**Overview of density and volume per atom in crystals of space group I4/mmm**

For 19 crystals of space group I4/mmm, the table gives the density and volume per atom calculated with PBE in VASP. Unlike the other columns, the mean atomic mass comes directly from the formula.

```
crystal  mean atomic mass (u)  density (g/cm³)  volume per atom (Å³)
HfW2Te2                 160.3            11.81                  22.5
ZrTa2N4                  72.7            10.43                  11.6
HgH3                     50.9             9.48                   8.9
Tl2As                   161.2             9.29                  28.8
Lu2Si2O                  84.4             8.25                  17.0
Be4Os                    45.3             8.09                   9.3
Ti2Pd                    67.4             6.92                  16.2
TiGe4                    67.7             5.85                  19.2
Y2Be2Pb                  80.6             5.83                  22.9
Zr3S2                    67.6             5.76                  19.5
Ge4Sb2O                  78.6             5.71                  22.9
SbS                      76.9             5.29                  24.1
CdSe4                    85.7             5.10                  27.9
Ga2O3                    37.5             4.71                  13.2
Ti4Se                    54.1             4.62                  19.4
YP3                      45.5             4.20                  18.0
BP3                      25.9             3.21                  13.4
AlSi2B4                  18.1             2.96                  10.1
Cs                      132.9             1.88                 117.4
```

Where the mean atomic mass is higher, the volume per atom tends to be larger too. Compared with YP3, ZrTa2N4 has the higher mean atomic mass (72.7 u against 45.5 u), yet its volume per atom, at 11.6 Å³ against 18.0 Å³, is smaller. Similarly, the mean atomic mass of HgH3 (50.9 u) is higher than that of BP3 (25.9 u), and yet the volume per atom of HgH3, 8.9 Å³, is smaller than the 13.4 Å³ of BP3. With 117.4 Å³, Cs has the largest volume per atom listed, while HgH3 has the smallest at 8.9 Å³.